### A table of ionisation energy and band gap for films with (100) faces

The table below lists the ionisation energy and band gap of 13 films with (100) faces, calculated with HSE06@PBE in GPAW. The structures used here come from an earlier relaxation with LDA, a different method.

| crystal | crystal structure | film | ionisation energy (eV) | band gap (eV) |
|---|---|---|---|---|
| TaAlO4(100) | I-4m2 | 3.8 Å | 8.93 | 6.16 |
| LiAgS(100) | Cmcm | 6.8 Å | 5.68 | 3.03 |
| RbGaF4(100) | I-4m2 | 14.8 Å | 10.33 | 7.13 |
| GeO2(100) | rutile | 6.6 Å | 9.82 | 4.17 |
| ZrO2(100) | Pca2_1 | 7.8 Å | 8.55 | 5.51 |
| Li2LuCl5(100) | I4/m | 8.1 Å | 8.53 | 5.24 |
| SnO2(100) | I4_1/amd | 8.0 Å | 8.25 | 3.30 |
| Li2HfO3(100) | C2/m | 9.3 Å | 7.19 | 6.13 |
| Ag2Se(100) | Cmcm | 4.5 Å | 6.15 | 2.68 |
| HfO2(100) | P4_2/nmc | 8.8 Å | 6.22 | 4.91 |
| MgZnF4(100) | Cmmm | 12.9 Å | 10.88 | 7.08 |
| Al2O3(100) | C2/m | 5.7 Å | 8.33 | 6.25 |
| ZrHfO4(100) | Pmmn | 7.1 Å | 6.88 | 5.40 |

The largest band gap in the table belongs to RbGaF4(100) (7.13 eV), the smallest to Ag2Se(100) (2.68 eV). Where the band gap is larger, the ionisation energy is usually higher too. One pair that goes against it is Li2HfO3(100) (band gap 6.13 eV, ionisation energy 7.19 eV) and GeO2(100) (band gap 4.17 eV, ionisation energy 9.82 eV). Li2HfO3(100) has the larger band gap, yet its ionisation energy is lower.